Let's start with the table. It has 12 crystals that contain boron, and the formation energy, volume per atom and density for each come from calculations with PBEsol in Quantum ESPRESSO.

| crystal | structure | formation energy (eV/atom) | volume per atom (Å³) | density (g/cm³) |
|---|---|---|---|---|
| AlB2N3 | P3m1 | -1.0757 | 7.369 | 3.4 |
| B6SbN5 | Cm | -0.5544 | 8.007 | 4.4 |
| BPC2 | Pmm2 | 0.1852 | 8.222 | 3.3 |
| ScBC | P6_3/mmc | -0.7240 | 8.721 | 4.3 |
| Al3In2B3N8 | Pm | -0.7504 | 9.649 | 4.9 |
| AlB3AsN3 | Cm | -0.5529 | 10.418 | 3.5 |
| MgB | P6_3/mmc | 0.2605 | 13.122 | 2.2 |
| B8Sb4As3P | I-4m2 | 0.1981 | 15.375 | 5.6 |
| InBSbN | R3m | 0.0743 | 17.103 | 6.3 |
| AlBAs2 | Cm | 0.1354 | 18.110 | 4.3 |
| GaBSbAs | Pmm2 | 0.1818 | 20.245 | 5.7 |
| GaB2Sb3 | Imm2 | 0.2938 | 20.877 | 6.1 |

For formation energy, the two ends are GaB2Sb3 at 0.2938 eV/atom and AlB2N3 at -1.0757 eV/atom. If you sort by volume per atom, you'll see that the formation energy mostly goes up along with it, so a larger volume per atom tends to come with a higher formation energy. Against the trend, AlB3AsN3 has a larger volume per atom than BPC2, 10.418 Å³ against 8.222 Å³, and a formation energy that is lower, -0.5529 eV/atom against 0.1852 eV/atom. For the formation energy, the 5 crystals that contain nitrogen give a mean of -0.5718 eV/atom, and all the others a mean of 0.0758 eV/atom.